# The effective hole mass and minimum direct gap of crystals that contain oxygen from calculation

For 12 crystals that contain oxygen, the table gives the effective hole mass and minimum direct gap as calculated with PBE+rVV10L in VASP. All crystal structures were relaxed beforehand with PBEsol. The mean atomic mass is not computed but derived from the chemical formula.

```
crystal,hole mass (mₑ),mean atomic mass (u),minimum direct gap (eV)
SnO2 (rutile),1.412,50,0.9
PbTe2O5 (P2_1/c),2.271,68,2.7
Ge2CO6 (C2),3.572,28,3.8
ScNbO4 (Pmn2_1),2.317,34,2.7
In2SiGeO7 (Cm),1.978,40,2.6
Y2TaNbO8 (C2),1.797,48,3.9
NbAlO4 (Pmn2_1),0.990,31,2.5
NaLiI2O6 (Pc),1.553,38,2.3
PbS2O5 (P2_1/c),1.563,44,3.7
Li2ZrWO6 (R3),2.224,38,3.3
LaNbPb2O6 (Fm-3m),0.548,74,1.6
Li3SbO4 (I4/mmm),1.237,26,2.3
```

A larger minimum direct gap mostly goes with a larger effective hole mass. One exception is Y2TaNbO8, whose minimum direct gap (3.9 eV) is larger than that of ScNbO4 (2.7 eV) while its effective hole mass (1.797 mₑ) is smaller than that of ScNbO4 (2.317 mₑ). PbS2O5 is a further exception: its minimum direct gap is larger than that of PbTe2O5 (3.7 eV vs. 2.7 eV), yet its effective hole mass is smaller than that of PbTe2O5 (1.563 mₑ vs. 2.271 mₑ).